Calculations with PBE in SIESTA 5.4.2 supplied the band gap and formation energy shown below for 7 crystals of space group Pm that contain nitrogen. Unlike the other columns, the mean atomic mass comes from the formula rather than from the calculations.

\begin{tabular}{lrrr}
\hline
crystal & band gap (eV) & mean atomic mass (u) & formation energy (eV/atom) \\
\hline
In4SbAs2N & 0.000 & 93 & -0.04 \\
Ga4SbAs2N & 0.000 & 71 & -0.15 \\
Ge3P2N2 & 0.000 & 44 & 0.20 \\
Sc2AlGaIn2N6 & 1.544 & 42 & -0.83 \\
Al4SbAs2N & 0.000 & 49 & -0.41 \\
Sn2CN4 & 0.166 & 44 & 0.67 \\
Ga4As2PN & 0.000 & 59 & -0.22 \\
\hline
\end{tabular}

No consistent connection between the formation energy and the band gap can be seen among these crystals. For Al4SbAs2N -0.41 eV/atom, Ga4SbAs2N -0.15 eV/atom, In4SbAs2N -0.04 eV/atom, where one element moves down its group, the formation energy grows throughout.